# Worked example on crystals of space group Pmn2_1: minimum optical phonon frequency, formation energy, volume per atom and maximum zone-centre phonon frequency without LO shift

In the table, 10 crystals of space group Pmn2_1 appear with their minimum optical phonon frequency, formation energy, volume per atom and maximum zone-centre phonon frequency without LO shift. Each value was calculated with PBE in VASP.

| crystal | min. optical phonon at Γ (cm⁻¹) | formation energy (eV/atom) | volume per atom (Å³) | max. phonon at Γ, no LO shift (cm⁻¹) |
|---|---|---|---|---|
| Si3Sn | 52 | 0.11 | 23.8 | 471 |
| Zr2SiPb | 56 | −0.39 | 21.5 | 323 |
| ZrTiN | 58 | −1.24 | 14.3 | 560 |
| GaInP2 | 62 | −0.30 | 23.5 | 350 |
| ZrNiSi2 | 96 | −0.64 | 14.5 | 395 |
| InAlN2 | 101 | −0.59 | 13.1 | 704 |
| GeSnO4 | 114 | −1.58 | 11.2 | 743 |
| NiRuSi2 | 119 | −0.59 | 13.0 | 495 |
| CoCuSi2 | 126 | −0.21 | 12.6 | 382 |
| Li3VO4 | 142 | −2.41 | 10.9 | 821 |

As a rule, though not without exceptions, the crystals with the larger volume per atom were those with the lower minimum optical phonon frequency. For GaInP2 compared with Zr2SiPb, the tendency was reversed. The volume per atom was 23.5 Å³ against 21.5 Å³, while the minimum optical phonon frequency was 62 cm⁻¹ against 56 cm⁻¹, so GaInP2 had the larger volume per atom and still the higher minimum optical phonon frequency. In this set, the volume per atom ranged from 10.9 Å³ for Li3VO4 to 23.8 Å³ for Si3Sn. The crystals ZrTiN and ZrNiSi2 had nearly the same volume per atom, 14.3 Å³ and 14.5 Å³, but clearly different minimum optical phonon frequencies, 58 cm⁻¹ and 96 cm⁻¹.